Listed below are 6 crystals of three elements together with their median optical transition energy, minimum direct gap and refractive index at 589 nm. The values come from LDA calculations performed in Elk. Structural relaxation was carried out beforehand with HSE06, and the resulting structures were used without further change.

| crystal | median optical transition energy (eV) | minimum direct gap (eV) | refractive index at 589 nm |
|---|---|---|---|
| CaAg2S2 (P-3m1) | 4.552 | 0.611 | 2.974 |
| Ge3PbTe4 (R3m) | 1.996 | 0.721 | 5.266 |
| Ba2SnO4 (I4/mmm) | 8.080 | 3.092 | 2.223 |
| NaCdF3 (cubic perovskite) | 10.288 | 4.141 | 1.535 |
| RbCdF3 (cubic perovskite) | 12.743 | 4.297 | 1.616 |
| MgSiO3 (R-3) | 12.978 | 6.326 | 1.809 |

The median optical transition energies range from 1.996 eV for Ge3PbTe4 to 12.978 eV for MgSiO3. There is a general tendency for the median optical transition energy to increase along with the minimum direct gap, with some departures from it. A case that does not fit is the comparison of Ge3PbTe4 (minimum direct gap 0.721 eV, median optical transition energy 1.996 eV) with CaAg2S2 (minimum direct gap 0.611 eV, median optical transition energy 4.552 eV), where the larger minimum direct gap is accompanied by a lower median optical transition energy.